Each row is one of 6 point defects in crystals that contain scandium. The columns hold maximum gap near the Fermi level and maximum atomic spin moment. The values come from r2SCAN+rVV10 calculations run in the unnamed plane-wave code. The crystal structures were relaxed with PBEsol before these calculations.

| crystal | crystal structure | defect | max. gap near the Fermi level (eV) | max. spin moment of an atom (μB) |
|---|---|---|---|---|
| ScTaPb2O6 | Amm2 | Cu-doped, cell of 40 atoms | 1.6 | 0.63 |
| ScAl3O6 | R3 | N-doped, cell of 40 atoms | 3.4 | 0.60 |
| Sc2Si2O7 | C2/m | Sc vacancy, cell of 32 atoms | 4.6 | 0.46 |
| LuScSi2O7 | C2 | P-doped, cell of 33 atoms | 2.5 | 0.32 |
| SrSc2ZrO6 | Pmc2_1 | Sc interstitial, cell of 41 atoms | 3.7 | 0.25 |
| ScGaIn2O6 | R3 | Hg-doped, cell of 40 atoms | 2.3 | 0.15 |

The maximum atomic spin moment ranges from 0.15 μB for Hg-doped ScGaIn2O6 to 0.63 μB for Cu-doped ScTaPb2O6. Sorting by maximum gap near the Fermi level gives no clear order in maximum atomic spin moment.